**Calculated mean nearest-neighbour distance, minimum direct gap, lattice parameter c and density of crystals of space group C2/m that contain oxygen**

The following table contains calculated values of the mean nearest-neighbour distance, minimum direct gap, lattice parameter c and density for 7 crystals of space group C2/m that contain oxygen. The calculations were carried out in CP2K with revPBE+D3(BJ).

| crystal | mean nearest-neighbour distance (Å) | minimum direct gap (eV) | c (Å) | density (g/cm³) |
|---|---|---|---|---|
| Al2O3 | 1.79 | 5.128 | 5.62 | 3.6 |
| Cd2As2O7 | 1.81 | 1.926 | 4.86 | 5.2 |
| Zn2As2O7 | 1.77 | 2.228 | 4.82 | 4.9 |
| Mg2As2O7 | 1.78 | 3.061 | 4.79 | 3.8 |
| In2Ge2O7 | 1.83 | 1.833 | 4.96 | 5.5 |
| MgSiO3 | 1.71 | 4.940 | 5.62 | 3.3 |
| Li2AlGaO4 | 1.97 | 5.076 | 4.96 | 4.3 |

A larger minimum direct gap tends to go with a lower density in this table. An exception is found in Al2O3 and MgSiO3: Al2O3 has the larger minimum direct gap of the two (5.128 eV against 4.940 eV), yet its density is higher than that of MgSiO3 (3.6 g/cm³ against 3.3 g/cm³). For the 3 crystals that contain arsenic, the mean minimum direct gap is 2.405 eV. For the remaining crystals it is 4.244 eV.